Table of elastic constant C13, elastic constant C33, Poisson's ratio and mean nearest-neighbour distance for crystals that contain arsenic

For 6 crystals that contain arsenic, the elastic constant C13, elastic constant C33, Poisson's ratio and mean nearest-neighbour distance were computed with PBE+D3 using SIESTA, and the results are collected in the following table.

| crystal | C13 (GPa) | C33 (GPa) | Poisson's ratio | mean nearest-neighbour distance (Å) |
|---|---|---|---|---|
| Li4AsH (I4_1/a) | 20 | 78.0 | 0.3234 | 1.94 |
| AlInAs2 (P-4m2) | 48 | 89.3 | 0.2795 | 2.54 |
| ZnSnAs2 (I-42d) | 46 | 90.8 | 0.2743 | 2.52 |
| Ga3SbAs2 (I-4m2) | 41 | 91.3 | 0.2435 | 2.53 |
| ZnGeAs2 (I-42d) | 53 | 103.7 | 0.2697 | 2.46 |
| AlGaSbAs (P3m1) | 25 | 126.7 | 0.2563 | 2.54 |

An inverse relation between elastic constant C33 and Poisson's ratio is observed: a higher elastic constant C33 mostly goes with a lower Poisson's ratio. Compare ZnGeAs2 and Ga3SbAs2: the elastic constant C33 is higher for ZnGeAs2 (103.7 GPa against 91.3 GPa), whereas the Poisson's ratio of ZnGeAs2 is higher (0.2697 against 0.2435). This does not follow the tendency. Of the crystals listed, Li4AsH has the highest Poisson's ratio, 0.3234, and Ga3SbAs2 has the lowest Poisson's ratio, 0.2435.